Ionisation energy and minimum direct gap of films that contain tin

Here are ionisation energy and minimum direct gap for 10 films that contain tin. Every value was calculated with PBE, using VASP 6.6.1.

```
crystal          crystal structure             film  ionisation energy (eV)  minimum direct gap (eV)
Cs2SnCl6(100)                Fm-3m            7.6 Å                   7.166                     2.88
BaSn2PbO6(100)               I-42m           11.7 Å                   5.774                     1.08
SiGeSn2(110)                  C2/m  6.1 Å, H-capped                   5.135                     1.66
Si3Ge2Sn(11-20)               P3m1  4.1 Å, H-capped                   5.040                     2.04
SiSnC2(11-20)               P6_3mc            6.7 Å                   5.011                     0.77
PbSnS2(110)                 Pmc2_1           14.8 Å                   4.773                     1.25
CdSn2Te3(10-10)              P-3m1           11.6 Å                   4.688                     0.59
GeSnTeS(010)                    Cm            6.3 Å                   4.649                     0.93
SiSn3(11-20)                   R3m  9.0 Å, H-capped                   4.599                     0.85
SnTe(001)                rock salt           12.8 Å                   4.140                     0.53
```

Cs2SnCl6(100) has the largest minimum direct gap here (2.88 eV), and SnTe(001) the smallest (0.53 eV). By and large, the ionisation energy is higher for crystals whose minimum direct gap is larger. Against the tendency, Si3Ge2Sn(11-20) and BaSn2PbO6(100) stand the other way round in ionisation energy: Si3Ge2Sn(11-20) has the larger minimum direct gap (2.04 eV vs. 1.08 eV), but an ionisation energy of 5.040 eV, which is lower than 5.774 eV. Another case that goes against the trend is GeSnTeS(010) versus SiSnC2(11-20). GeSnTeS(010) has the larger minimum direct gap (0.93 eV against 0.77 eV), yet its ionisation energy of 4.649 eV is lower than the 5.011 eV of SiSnC2(11-20). Mean minimum direct gap: 0.68 eV for the 3 crystals that contain tellurium, 1.50 eV for all the others.